The table below lists the density and net spin moment per atom of 6 crystals that contain tellurium, and every value in it was calculated with PBEsol in VASP.

| crystal | structure | density (g/cm³) | net moment per atom (μB) |
|---|---|---|---|
| MnHgTe2 | Pmmm | 8.38 | 0.0 |
| MnNiTe2 | R-3m | 7.75 | 0.8 |
| LaSmSb2Te2 | P4mm | 7.47 | 0.9 |
| AgMo2Te4 | spinel | 7.15 | 0.6 |
| V2TeO2 | I4_1md | 5.70 | 0.6 |
| Ba2FeTe3 | P-6 | 4.15 | 0.7 |

Reading down the column, we find that the density is highest for MnHgTe2, at 8.38 g/cm³, and lowest for Ba2FeTe3, at 4.15 g/cm³. If we compare the net spin moment per atom with the density, no clear pattern appears in these data.